**Films with (100) faces: electron affinity, band gap and ionisation energy**

The following table collects calculated electron affinity, band gap and ionisation energy for 9 films with (100) faces. We obtain them with PBEsol+D3(BJ) in GPAW. The crystal structures come from an earlier relaxation with r2SCAN.

| crystal | crystal structure | film | electron affinity (eV) | band gap (eV) | ionisation energy (eV) |
|---|---|---|---|---|---|
| GeO2(100) | rutile | 8.9 Å | 6.077 | 2.14 | 8.2 |
| Al2O3(100) | C2/m | 11.5 Å | 2.463 | 4.47 | 6.9 |
| Al4GaP5(100) | Imm2 | 7.8 Å | 4.317 | 1.37 | 5.7 |
| AlGaInN3(100) | P2_1 | 9.8 Å | 4.097 | 1.34 | 5.4 |
| Al3As2P(100) | I-4m2 | 8.0 Å | 4.180 | 1.18 | 5.4 |
| Ga5As4P(100) | Imm2 | 4.0 Å | 3.522 | 1.73 | 5.3 |
| Ga3Sb2As(100) | I-4m2 | 8.5 Å | 3.989 | 0.51 | 4.5 |
| Si5C(100) | I-4m2 | 3.6 Å, H-capped | 3.473 | 0.86 | 4.3 |
| Ge2Sn(100) | C2/m | 12.6 Å, H-capped | 3.904 | 0.22 | 4.1 |

In most cases, a crystal with a larger band gap also shows a higher ionisation energy. The tendency does not hold for Ga5As4P(100) and AlGaInN3(100). Although Ga5As4P(100) has a larger band gap (1.73 eV against 1.34 eV), its ionisation energy is lower than that of AlGaInN3(100) (5.3 eV against 5.4 eV).